GPAW calculations with PBE+U gave the work function and density of states near the Fermi level of the 6 films that contain oxygen tabulated below. The structures used here are those relaxed with PBEsol.

| crystal | crystal structure | film | work function (eV) | DOS within 0.2 eV of the Fermi level (states/eV per atom) |
|---|---|---|---|---|
| CuO(101) | – | 8 Å, O at the surface | 5.40 | 0.63 |
| FeCoSnO3(001) | – | 13 Å, Sn at the surface | 3.69 | 0.17 |
| CoPtO2(11-20) | R-3m | 7.0 Å | 4.32 | 0.28 |
| LiNiSO(11-20) | R3m | 9.1 Å | 4.71 | 0.34 |
| ZnCuO2(11-20) | P3m1 | 6.4 Å | 5.83 | 0.41 |
| LiGaCo2O4(010) | C2/m | 5.7 Å | 4.49 | 0.50 |

The density of states near the Fermi level is highest for CuO(101) and lowest for FeCoSnO3(001), at 0.63 states/eV per atom and 0.17 states/eV per atom. Density of states near the Fermi level and work function tend to rise together: a higher density of states near the Fermi level mostly means a larger work function. Against this, CuO(101) has a higher density of states near the Fermi level than ZnCuO2(11-20) (0.63 states/eV per atom against 0.41 states/eV per atom) but a smaller work function (5.40 eV against 5.83 eV). Mean density of states near the Fermi level: 0.32 states/eV per atom for the 3 crystals that contain cobalt, 0.46 states/eV per atom for the rest.